**Values of density of states near the Fermi level and mean nearest-neighbour distance in crystals of space group P4/mmm**

Using VASP 6.6.1 and optB88-vdW, we obtained the density of states near the Fermi level and mean nearest-neighbour distance of 9 crystals of space group P4/mmm, listed in the table that follows.

| crystal | DOS within 0.2 eV of the Fermi level (states/eV per atom) | mean nearest-neighbour distance (Å) |
|---|---|---|
| MgZnTe2 | 0.37 | 2.93 |
| Ba2TiNbO6 | 0.22 | 2.19 |
| MgCu3O4 | 0.61 | 2.11 |
| CuPd2Sn | 0.43 | 2.80 |
| Al3NiRu2 | 0.57 | 2.56 |
| Nb3In | 0.67 | 2.89 |
| ZrTiN2 | 0.45 | 2.22 |
| In5Ag | 0.45 | 3.18 |
| AgAu | 0.29 | 2.91 |

The mean nearest-neighbour distance is largest for In5Ag (3.18 Å) and smallest for MgCu3O4 (2.11 Å). Knowing the density of states near the Fermi level of a crystal in this set says little about its mean nearest-neighbour distance.